### Point defects in crystals that contain carbon: change in volume per atom, distance to the site's neighbours and density of states near the Fermi level

For 12 point defects in crystals that contain carbon we calculated the change in volume per atom, distance to the site's neighbours and density of states near the Fermi level with LDA, using the unnamed code, and the results are collected in the following table.

```
crystal     crystal structure                      defect  change in volume (%)  mean distance to neighbours (Å)  DOS within 0.4 eV of the Fermi level (states/eV per atom)
Ta2W2CN3                 Cmm2  Hf-doped, cell of 32 atoms                 0.832                           2.2262                                                      0.132
SiGe2C                    R3m  Sb-doped, cell of 28 atoms                 3.198                           2.1502                                                      0.189
YTaC2                    R-3m  Hf-doped, cell of 28 atoms                 0.987                           2.2763                                                      0.202
Ti6C5N                   C2/m  As-doped, cell of 36 atoms                 3.634                           2.3190                                                      0.232
Ti5WC6                   C2/m   B-doped, cell of 36 atoms                 0.541                           2.1724                                                      0.272
TiTaNbC3                 P3m1   V-doped, cell of 24 atoms                -1.600                           2.1382                                                      0.349
TiMo3C2N2               P-3m1                     12.5% P                 2.597                           2.2854                                                      0.353
Hf4CN2                 I4/mmm   O-doped, cell of 35 atoms                -0.020                           2.2936                                                      0.412
Nb4P3C                   P3m1                     5.56% S                 0.092                           2.5717                                                      0.445
Ta2Nb4C3                   Cm  Hf-doped, cell of 27 atoms                 0.745                           2.2237                                                      0.471
Zr3Hf3C2N2                 Pm   S-doped, cell of 30 atoms                 2.583                           2.4217                                                      0.499
Ti4VCrC4                 C2/m   B-doped, cell of 30 atoms                 0.653                           2.0930                                                      0.553
```

Of the crystals in the table, Nb4P3C with 5.56% S has the largest distance to the site's neighbours, at 2.5717 Å, and B-doped Ti4VCrC4 has the smallest distance to the site's neighbours, at 2.0930 Å. Sorting by change in volume per atom leaves the distance to the site's neighbours without a clear pattern.